**Comparing density and net spin moment per atom across crystals of space group P-6m2**

For 6 crystals of space group P-6m2, we compute the density and net spin moment per atom with PBEsol, using the unnamed code, and collect the results in the table below. The formula of each crystal fixes its mean atomic mass, so this column is not a result of the calculations.

```
crystal     density (g/cm³)  mean atomic mass (u)  net moment per atom (μB)
FeCo2                 9.291                    58                      1.46
Y2MnCrO6              5.165                    38                      0.70
LaCeCu2Sn2            7.702                   107                      0.12
Fe3Mo3Sn2             9.421                    87                      0.86
Co12Pd3Ir            10.877                    76                      1.34
Gd2GaAu2P            10.922                   135                      2.38
```

As a rule, the table shows a larger net spin moment per atom for crystals whose density is higher. The trend breaks for LaCeCu2Sn2 and Y2MnCrO6. Although the density of LaCeCu2Sn2 is higher (7.702 g/cm³, compared with 5.165 g/cm³ for Y2MnCrO6), the net spin moment per atom of LaCeCu2Sn2 is smaller (0.12 μB, compared with 0.70 μB). The highest density we find is that of Gd2GaAu2P, 10.922 g/cm³, and the lowest density is that of Y2MnCrO6, 5.165 g/cm³.